The mean nearest-neighbour distance and density of 10 crystals that contain selenium are listed below. They were computed with MACE, using MACE-MPA-0.

| crystal | structure | mean nearest-neighbour distance (Å) | density (g/cm³) |
|---|---|---|---|
| K2CdSiSe4 | I-4 | 2.6266 | 3.59 |
| In2CdTe2Se2 | Ama2 | 2.6987 | 5.25 |
| LiErSe2 | R-3m | 2.8414 | 6.00 |
| VCuSeS | Pmm2 | 2.3183 | 4.58 |
| Cs2Se3 | Cmc2_1 | 2.8842 | 4.02 |
| ZrHfSe4 | Pc | 2.6772 | 6.98 |
| Zn2SeS | C2/m | 2.5592 | 5.60 |
| MgZn3Hg2Se6 | P1 | 2.5336 | 5.72 |
| RbK3Te4Se | R3m | 3.0936 | 3.22 |
| Zn2Cd2SeS3 | Pm | 2.4438 | 4.59 |

Knowing the mean nearest-neighbour distance of a crystal here says little about its density. The mean nearest-neighbour distance is largest for RbK3Te4Se, with 3.0936 Å. It is smallest for VCuSeS, with 2.3183 Å.